**Crystals of space group Cmcm that contain iodine: minimum direct gap, lattice parameter b and volume per atom**

The values in the table are computed ones: the minimum direct gap, lattice parameter b and volume per atom of 7 crystals of space group Cmcm that contain iodine, from r2SCAN runs in VASP.

```
crystal  minimum direct gap (eV)  b (Å)  volume per atom (Å³)
CuI                        0.814  13.73                 25.24
AgI                        1.718  13.59                 29.02
TlGeI3                     2.011  14.80                 37.19
CsSnI3                     2.051  15.71                 45.61
TlCdI3                     2.582  14.88                 37.52
CsCaI3                     4.045  15.90                 44.91
KI                         4.353  13.45                 42.07
```

Most crystals with a larger volume per atom also show a larger minimum direct gap, but this holds as a tendency rather than a rule. Compare CsSnI3 with KI. Although CsSnI3 has a larger volume per atom (45.61 Å³ versus 42.07 Å³), its minimum direct gap is smaller (2.051 eV versus 4.353 eV).